The table below lists the band gaps of 7 crystals of space group P-43m that contain tellurium, as calculated with WC in FLEUR. Prior to these calculations, each crystal structure was relaxed with PBEsol. Unlike the other columns, the mean atomic mass is obtained from the formula alone and was not calculated.

| crystal | band gap (eV) | mean atomic mass (u) |
|---|---|---|
| Be4TeSe3 | 1.883 | 50 |
| Be4Te3Se | 1.817 | 62 |
| Zn4TeS3 | 1.159 | 61 |
| TaCu3Te4 | 1.020 | 110 |
| Zn4Te3S | 0.991 | 85 |
| Be3HgTe4 | 0.960 | 92 |
| Hg4TeS3 | 0.000 | 128 |

The band gap ranges from 0.000 eV for Hg4TeS3 to 1.883 eV for Be4TeSe3. A tendency can be seen in the table: where the mean atomic mass is higher, the band gap is usually smaller. The trend does not hold for Be4Te3Se and Zn4TeS3: although Be4Te3Se has the higher mean atomic mass of the two (62 u against 61 u), its band gap of 1.817 eV is larger than the 1.159 eV of Zn4TeS3. The table may be divided into the 3 crystals that contain beryllium and the others. The mean band gap is 1.553 eV in the first group and 0.792 eV in the second.